Worked example: density, density of states near the Fermi level and volume per atom of crystals of space group I4/mmm

The table below lists the calculated density, density of states near the Fermi level and volume per atom of 7 crystals of space group I4/mmm, obtained with PBEsol in VASP 6.6.1. Unlike the other columns, the mean atomic mass comes from the chemical formula, not from the calculations.

```
crystal     density (g/cm³)  DOS within 0.2 eV of the Fermi level (states/eV per atom)  mean atomic mass (u)  volume per atom (Å³)
Ba2IrO4                8.39                                                      0.522                  75.8                  15.0
HoOs2Sn2              12.33                                                      1.486                 156.6                  21.1
BaHg2P2                8.19                                                      0.360                 120.1                  24.3
HfTa2Nb2N5            12.35                                                      0.359                  79.6                  10.7
BaSn2P2                5.29                                                      0.428                  87.3                  27.4
BaMn2Al2               4.65                                                      1.329                  60.2                  21.5
FePt2                 17.70                                                      0.746                 148.7                  13.9
```

As a rule, though not without exceptions, a higher density goes with a smaller volume per atom in this table. Compare HoOs2Sn2 with Ba2IrO4. With 12.33 g/cm³ against 8.39 g/cm³, HoOs2Sn2 has the higher density, and still its volume per atom is larger: 21.1 Å³ against 15.0 Å³. Density is the mean atomic mass divided by the volume per atom. For HoOs2Sn2 the mean atomic mass is 156.6 u, against 75.8 u for Ba2IrO4, which is enough to make HoOs2Sn2 the denser crystal even though it has the larger volume per atom.